On the lattice parameter c and volume per atom of crystals of space group P-4

We calculated the lattice parameter c and volume per atom of 6 crystals of space group P-4 with MACE-MPA-0+D3(BJ), using MACE, and the results are given below.

```
crystal        c (Å)  volume per atom (Å³)
Zn4Si3GeSb8    11.95                27.517
Zn4Si3GeAs8    10.87                21.783
Zn4Si3GeP8     10.41                19.176
Zn4Si3GeN8      8.37                10.607
La2Y2Sc3AlO12   7.95                12.195
La2Y2ScAl3O12   7.70                11.098
```

A larger lattice parameter c tended to go with a larger volume per atom. One exception was Zn4Si3GeN8: its lattice parameter c was larger than that of La2Y2Sc3AlO12 (8.37 Å against 7.95 Å), yet its volume per atom was smaller (10.607 Å³ against 12.195 Å³). Zn4Si3GeSb8 had the largest lattice parameter c, 11.95 Å, and La2Y2ScAl3O12 the smallest, 7.70 Å.